**A comparison of crystals of four elements by maximum atomic spin moment and formation energy**

My calculations with PBE+U in VASP gave the maximum atomic spin moment and formation energy of the 16 crystals of four elements shown in the table.

```
crystal             max. spin moment of an atom (μB)  formation energy (eV/atom)
SrCo3Ru4O12 (Im-3)                              2.46                       -1.57
NaZrMnO4 (Imma)                                 3.88                       -2.77
Cd2CoReO6 (P2_1/c)                              2.69                       -1.59
RbV2SbO7 (P2/c)                                 1.06                       -2.23
Na2EuP2C (P2_1/c)                               6.70                       -0.20
YCrSi2O7 (Cmme)                                 2.89                       -3.15
LiMn2Cr3O8 (R-3m)                               4.38                       -2.18
VZn3B2O8 (Pmc2_1)                               1.07                       -2.26
Gd10Zn4Ru3Os3 (R3)                              6.96                       -0.25
VMn3Ag4O8 (P2/m)                                3.96                       -1.52
LiVSiO4 (Cmcm)                                  1.90                       -2.85
BaY2Ni2O7 (I4/mmm)                              1.43                       -2.58
EuMnSi2O6 (C2/c)                                6.74                       -3.09
K3FeCuO4 (Cmcm)                                 2.99                       -1.49
CaZr4Mn3O12 (Im-3)                              4.60                       -3.24
Y2CrMoO7 (Imma)                                 2.98                       -3.06
```

I could not find any clear relation between the formation energy and the maximum atomic spin moment in this table. Although the formation energy of YCrSi2O7 (-3.15 eV/atom) hardly differs from that of EuMnSi2O6 (-3.09 eV/atom), the maximum atomic spin moment is 2.89 μB in one case and 6.74 μB in the other. I split the table into the 3 crystals that contain silicon and the rest. The first group has a mean formation energy of -3.03 eV/atom, the second one of -1.92 eV/atom.